For 12 crystals that contain tellurium we calculated the minimum direct gap and effective hole mass with GLLB-SC, running GPAW 26.7.0, and the results are summarised below. Before the calculations, the structures were relaxed using r2SCAN+rVV10.

| crystal | structure | minimum direct gap (eV) | hole mass (mₑ) |
|---|---|---|---|
| W2Te2SeS | P3m1 | 1.323 | 0.983 |
| PbTe | Cmcm | 1.677 | 0.200 |
| Ge4Te3S | Pm | 0.392 | 0.120 |
| Bi3SbTe5Se | Cm | 0.728 | 0.167 |
| Ge4Te3Se | Pmc2_1 | 0.863 | 0.156 |
| Ge2TeSe | Pmc2_1 | 1.221 | 0.554 |
| WTe2 | P6_3/mmc | 1.313 | 0.451 |
| ScGe2BiTe5 | P3m1 | 1.170 | 0.251 |
| ScGeBi3Te7 | P3m1 | 1.390 | 0.321 |
| GeBi3SbTe7 | P3m1 | 0.911 | 0.176 |
| Ge3SnTeSe3 | Pm | 1.105 | 0.443 |
| ScGe2SbTe5 | P3m1 | 0.783 | 0.166 |

In most cases a crystal with a larger minimum direct gap also has a larger effective hole mass. Not every pair fits. PbTe has a minimum direct gap of 1.677 eV and Ge2TeSe one of 1.221 eV, yet the effective hole mass of PbTe (0.200 mₑ) is smaller than that of Ge2TeSe (0.554 mₑ). Likewise, Ge4Te3Se has a larger minimum direct gap than Bi3SbTe5Se (0.863 eV and 0.728 eV respectively), although the effective hole mass of Ge4Te3Se, 0.156 mₑ, is smaller than that of Bi3SbTe5Se, 0.167 mₑ. The minimum direct gap ranges from 0.392 eV for Ge4Te3S to 1.677 eV for PbTe. W2Te2SeS and WTe2 have nearly the same minimum direct gap (1.323 eV and 1.313 eV) but clearly different effective hole masses (0.983 mₑ and 0.451 mₑ). Of the crystals listed, 3 contain antimony. Their mean minimum direct gap is 0.807 eV, compared with 1.162 eV for the rest. Whether each of these crystals can actually be made is not something these calculations show. Some exist only on paper.